**Calculated minimum direct gaps for crystals that contain yttrium**

Below are the minimum direct gaps for 14 crystals that contain yttrium, calculated with RPBE as implemented in VASP 6.6.1. The crystal structures were relaxed beforehand with PBEsol. The mean atomic mass does not depend on the calculations at all, as it is fixed by the formula.

\begin{tabular}{lrr}
\hline
crystal & mean atomic mass (u) & minimum direct gap (eV) \\
\hline
Cs2LiYCl6 (Fm-3m) & 57.4 & 5.065 \\
YScHf2O7 (C2) & 54.8 & 4.934 \\
Cs2YAgCl6 (Fm-3m) & 67.5 & 4.215 \\
YScO3 (C2/m) & 36.4 & 3.933 \\
Y2Zr2O7 (Fd-3m) & 42.9 & 2.922 \\
YTaO4 (P2\_1/c) & 55.6 & 2.873 \\
YAlN2 (P3m1) & 36.0 & 2.665 \\
YSc2In2N5 (R-3m) & 47.8 & 1.879 \\
YSc2Ga2N5 (R-3m) & 38.8 & 1.626 \\
YSc2Al2N5 (R-3m) & 30.3 & 1.452 \\
Y2Ge2Te5 (P-3m1) & 106.8 & 0.941 \\
Y6ScInN8 (C2/m) & 50.3 & 0.773 \\
Y6ScGaN8 (C2/m) & 47.5 & 0.683 \\
Y6ScAlN8 (C2/m) & 44.8 & 0.570 \\
\hline
\end{tabular}

Looking at the minimum direct gap, the extremes are Cs2LiYCl6 at 5.065 eV and Y6ScAlN8 at 0.570 eV. The minimum direct gap does not follow the mean atomic mass in any clear way in this set. YScHf2O7 and YTaO4 have nearly the same mean atomic mass (54.8 u and 55.6 u), yet their minimum direct gap differs clearly, at 4.934 eV and 2.873 eV.